## Crystals of space group Cm that contain sulfur and their bulk modulus and mean nearest-neighbour distance

The table lists bulk modulus and mean nearest-neighbour distance for 11 crystals of space group Cm that contain sulfur. All values were calculated with PET-MAD-S 1.6 in UPET.

| crystal | bulk modulus (GPa) | mean nearest-neighbour distance (Å) |
|---|---|---|
| InCd2SbS4Br2 | 28.5 | 2.5904 |
| Mg2Cd3Te4S | 40.0 | 2.6990 |
| PtSnTe2S2 | 37.9 | 2.5533 |
| Zn2CdHgS4 | 63.5 | 2.3861 |
| Pt6Te5S | 53.7 | 2.5275 |
| Ti3SeS2 | 118.7 | 2.4803 |
| Ge2SnTe2S | 26.3 | 2.6847 |
| Ge4TeSe2S5 | 51.6 | 2.4798 |
| Zn3CdSeS3 | 67.0 | 2.3714 |
| TaNbW2S5O3 | 166.3 | 2.1656 |
| Mg4TeS3 | 50.9 | 2.4964 |

On the whole, mean nearest-neighbour distance runs against bulk modulus: where the bulk modulus is higher, the mean nearest-neighbour distance tends to be smaller. The trend does not hold for Mg2Cd3Te4S and InCd2SbS4Br2. Although the bulk modulus of Mg2Cd3Te4S is higher (40.0 GPa versus 28.5 GPa), its mean nearest-neighbour distance is larger (2.6990 Å versus 2.5904 Å). Mean nearest-neighbour distance ranges from 2.1656 Å for TaNbW2S5O3 up to 2.6990 Å for Mg2Cd3Te4S.